Computed values of change in volume per atom and distance to the site's neighbours for point defects in crystals that contain phosphorus

For 13 point defects in crystals that contain phosphorus, the table gives the change in volume per atom and distance to the site's neighbours as calculated with PET-MAD-S 1.6+D3(BJ) in UPET.

```
crystal	crystal structure	defect	change in volume (%)	mean distance to neighbours (Å)
AlGa5P2N4	Cm	25% C	0.80	1.992
AgBiP2Se6	R-3	As-doped, cell of 40 atoms	-0.77	2.261
AlGaIn2P4	Cm	12.5% Si, −2% biaxial strain in the (001) plane	-1.42	2.279
Au2P3	C2/m	8.33% As	1.35	2.353
GaAlP2	R3m	25% Ge	-0.13	2.364
ZnGeP2	I-42d	As-doped, cell of 32 atoms	0.77	2.407
AlGa3InBP6	P1	As-doped, cell of 48 atoms	0.45	2.420
Ga2SbP	P-4m2	As-doped, cell of 32 atoms	0.72	2.483
Ga5InAs3P3	Cm	11.1% S	0.32	2.493
Ag3PS4	Pmn2_1	Sb-doped, cell of 32 atoms	2.44	2.523
InP	zinc blende	Hg-doped, cell of 32 atoms	-0.23	2.531
Ga7As3P4	R3	In-doped, cell of 28 atoms	1.73	2.543
In4As3P	P-4m2	Cd-doped, cell of 32 atoms	-0.32	2.576
```

The distance to the site's neighbours does not follow the change in volume per atom in any recognisable way within this table. No crystal here exceeds Sb-doped Ag3PS4 in change in volume per atom, and none falls below AlGaIn2P4 with 12.5% Si. The mean change in volume per atom is −0.24 % for the 5 crystals that contain indium and 0.86 % for the others.